# A table of minimum direct gaps for crystals that contain chlorine

We calculated the minimum direct gaps of 9 crystals that contain chlorine with r2SCAN+D4, using VASP, and list them in the table. The calculations use crystal structures that had already been relaxed with another method, PBE. The mean atomic mass in the table is not a result of the calculations but follows directly from the formula.

| crystal | structure | minimum direct gap (eV) | mean atomic mass (u) |
|---|---|---|---|
| Cu2Ag2BrCl3 | Pmm2 | 0.34 | 66 |
| Cs3Ag2Cl5 | P4/mmm | 2.92 | 79 |
| Cs3Tl2Cl5 | P4/mmm | 4.21 | 98 |
| Cs3Na2Cl5 | P4/mmm | 5.18 | 62 |
| Cs3Rb2Cl5 | P4/mmm | 5.68 | 75 |
| Cs3K2Cl5 | P4/mmm | 5.68 | 65 |
| CsMgCl3 | P6_3/mmc | 5.88 | 53 |
| BaSrCl2F2 | Imma | 6.22 | 56 |
| LiCl | wurtzite | 6.63 | 21 |

Of the crystals in the table, LiCl has the largest minimum direct gap, at 6.63 eV, while Cu2Ag2BrCl3 has the smallest, at 0.34 eV. The minimum direct gap and the mean atomic mass largely run against each other: a larger minimum direct gap usually comes with a lower mean atomic mass. One exception is Cs3Tl2Cl5, which has a larger minimum direct gap than Cu2Ag2BrCl3 (4.21 eV against 0.34 eV) but a higher mean atomic mass (98 u against 66 u).